Calculated elastic constant C33, elastic constant C13, transverse speed of sound and longitudinal speed of sound of crystals that contain zirconium

Here are 10 crystals that contain zirconium with their elastic constant C33, elastic constant C13, transverse speed of sound and longitudinal speed of sound. Every value was computed with PET-MAD-S 1.6, and the runs were done in UPET.

| crystal | structure | C33 (GPa) | C13 (GPa) | transverse speed of sound (km/s) | longitudinal speed of sound (km/s) |
|---|---|---|---|---|---|
| Zr3Mo3C2N4 | P-3m1 | 563.40 | 184 | 4.12 | 7.5 |
| Zr4HfN5 | R-3m | 339.96 | 145 | 3.94 | 6.8 |
| Zr3CN2 | P-3m1 | 376.00 | 131 | 4.62 | 7.7 |
| Zr2Hf2C3N | R-3m | 402.41 | 125 | 4.01 | 6.6 |
| Zr2W3N5 | P-6m2 | 531.98 | 122 | 3.51 | 6.1 |
| Zr4WSi5 | R-3m | 151.63 | 114 | 2.42 | 5.4 |
| Zr2Nb3C2N3 | I4mm | 491.39 | 99 | 4.21 | 7.4 |
| ZrHfN2 | P4/nmm | 492.02 | 76 | 3.58 | 6.2 |
| SrZrSb2 | R-3m | 79.81 | 40 | 2.30 | 4.0 |
| RbKZrF6 | P-3m1 | 41.44 | 18 | 2.09 | 3.7 |

Zr3Mo3C2N4 stands out with the highest elastic constant C13 in the table (184 GPa), and RbKZrF6 has the lowest elastic constant C13 (18 GPa). Crystals with a higher longitudinal speed of sound mostly have a higher elastic constant C13 as well, though the trend is not strict.

Compare Zr2Nb3C2N3 with Zr2Hf2C3N: the longitudinal speed of sound is higher for Zr2Nb3C2N3 (7.4 km/s against 6.6 km/s), while the elastic constant C13 is lower (99 GPa against 125 GPa). Splitting the table helps here: crystals that contain nitrogen (7 of them) average 126 GPa in elastic constant C13, the remaining ones 57 GPa.